**Calculated longitudinal speed of sound and lattice parameter c for crystals of space group P-42m**

Listed below are longitudinal speed of sound and lattice parameter c of 10 crystals of space group P-42m. All values were calculated with PBE using the unnamed plane-wave code.

```
crystal    longitudinal speed of sound (km/s)  c (Å)
Y2ScAlN4                                  6.6  4.878
Ga2HgS4                                   3.9  5.924
ScAlIn2N4                                 6.5  4.774
Sc2HgS4                                   3.3  5.711
Al4SbAs2P                                 5.7  5.792
In2HgS4                                   3.3  5.914
ScAlGa2N4                                 7.6  4.557
Ga4SbAs2P                                 4.7  5.796
GeSnC6                                    8.8  4.463
ScAlB2N4                                  9.7  4.363
```

The longitudinal speed of sound averages 3.5 km/s among the 3 crystals that contain sulfur and 7.1 km/s among the rest. As a rule, though not in every case, the crystals with a larger lattice parameter c have a lower longitudinal speed of sound. Ga4SbAs2P and Sc2HgS4 go against this tendency. The lattice parameter c of Ga4SbAs2P is 5.796 Å and that of Sc2HgS4 is 5.711 Å, but the longitudinal speed of sound of Ga4SbAs2P, 4.7 km/s, is higher than that of Sc2HgS4, 3.3 km/s.